**Computed surface energy, band gap and mean nearest-neighbour distance of films that contain gallium**

This table collects surface energy, band gap and mean nearest-neighbour distance for 11 films that contain gallium, each calculated with PBEsol in VASP 6.6.1.

| crystal | crystal structure | film | surface energy (J/m²) | band gap (eV) | mean nearest-neighbour distance (Å) |
|---|---|---|---|---|---|
| Ga3AsP2(100) | Cmc2_1 | 5.8 Å | 0.8 | 0.943 | 2.34 |
| AlGaIn3As5(11-20) | R3m | 8.4 Å | 0.6 | 1.060 | 2.51 |
| Ga2InP3(010) | Imm2 | 17.7 Å | 0.8 | 0.777 | 2.37 |
| AlGaIn2O6(11-20) | R-3 | 5.3 Å | 0.9 | 1.545 | 1.91 |
| Ga2PN(100) | Pmn2_1 | 5.2 Å | 0.8 | 1.508 | 2.00 |
| GaN(110) | rock salt | 4.5 Å | 2.2 | 0.000 | 2.07 |
| GaAgO2(110) | I-42d | 3.6 Å | 0.5 | 1.784 | 1.93 |
| Al3Ga2Sb5(100) | Imm2 | 6.5 Å | 0.6 | 0.000 | 2.66 |
| Ga3In2As4P(100) | I-4m2 | 8.2 Å | 0.6 | 0.932 | 2.47 |
| Al3GaSb3P(010) | Cm | 6.3 Å | 0.7 | 0.000 | 2.51 |
| Sc2GaN3(10-10) | P-3m1 | 10.8 Å | 2.9 | 1.074 | 2.05 |

On the whole, band gap runs against mean nearest-neighbour distance: where the mean nearest-neighbour distance is larger, the band gap tends to be smaller. Compare AlGaIn3As5(11-20) with GaN(110). AlGaIn3As5(11-20) has the larger mean nearest-neighbour distance, 2.51 Å against 2.07 Å, and still its band gap of 1.060 eV is larger than the 0.000 eV of GaN(110). The largest mean nearest-neighbour distance in the table belongs to Al3Ga2Sb5(100), at 2.66 Å, and the smallest to AlGaIn2O6(11-20), at 1.91 Å. GaN(110) and Sc2GaN3(10-10) match closely in mean nearest-neighbour distance (2.07 Å, 2.05 Å) and still differ clearly in band gap (0.000 eV, 1.074 eV).